The table below lists outward shift of the neighbours, defect formation energy and maximum shift of a host atom for 14 antimony vacancies, calculated with PBEsol in VASP.

| crystal | crystal structure | defect | mean outward shift of neighbours (Å) | defect formation energy (eV) | max. shift of a host atom (Å) |
|---|---|---|---|---|---|
| Ti3Sb | Pm-3n | Sb vacancy, cell of 31 atoms | -0.014 | 3.053 | 0.036 |
| LuNiSb | half-Heusler | Sb vacancy, cell of 23 atoms | 0.128 | 4.594 | 0.128 |
| SbAs | R3m | Sb vacancy, cell of 31 atoms | -0.035 | 1.597 | 0.140 |
| BaPtSb | P-6m2 | Sb vacancy, cell of 23 atoms | 0.161 | 2.964 | 0.161 |
| Li6BiSb | R-3m | Sb vacancy, −0.5% biaxial strain in the (0001) plane, cell of 31 atoms | -0.070 | 3.425 | 0.173 |
| LaAgSb2 | P4/nmm | Sb vacancy (4-fold site), cell of 31 atoms | -0.184 | 2.082 | 0.187 |
| Ga2InSbAs2 | P3m1 | Sb vacancy, cell of 23 atoms | -0.192 | 2.473 | 0.373 |
| Al5Sb2P3 | I-4m2 | Sb vacancy, cell of 29 atoms | -0.381 | 2.514 | 0.466 |
| Al2Ga2Sb3P | P-4m2 | Sb vacancy (next to 2 Al and 2 Ga), cell of 31 atoms | -0.315 | 3.020 | 0.531 |
| Al2GaSb3 | P3m1 | Sb vacancy (next to 4 Al), cell of 23 atoms | -0.340 | 3.231 | 0.726 |
| Ga3In4Sb3As4 | Cm | Sb vacancy (next to 4 In), cell of 27 atoms | -0.376 | 1.822 | 0.802 |
| BiSb3Te6 | – | Sb vacancy (site 3 of 3), sheet, cell of 19 atoms | 0.080 | 1.781 | 1.907 |
| Sb4Te5Se | – | Sb vacancy (next to 2 Se and 4 Te), sheet, cell of 19 atoms | -0.463 | 1.563 | 2.458 |
| GaInBiSb | R3m | Sb vacancy, cell of 27 atoms | -0.748 | 1.257 | 2.955 |

On the whole, the maximum shift of a host atom falls as the outward shift of the neighbours rises: where the outward shift of the neighbours is larger, the maximum shift of a host atom is mostly smaller. For the Sb vacancy in BiSb3Te6 and the Sb vacancy in Ga2InSbAs2 the order is different: the Sb vacancy in BiSb3Te6 has the larger outward shift of the neighbours (0.080 Å versus -0.192 Å), while its maximum shift of a host atom (1.907 Å) is larger than that of the Sb vacancy in Ga2InSbAs2 (0.373 Å). The 3 crystals that contain indium have a mean outward shift of the neighbours of -0.439 Å, the others one of -0.130 Å. The outward shift of the neighbours is largest for the Sb vacancy in BaPtSb, with 0.161 Å, and smallest for the Sb vacancy in GaInBiSb, with -0.748 Å.

All defects are taken as neutral. Their energies refer to atoms exchanged with the pure elements.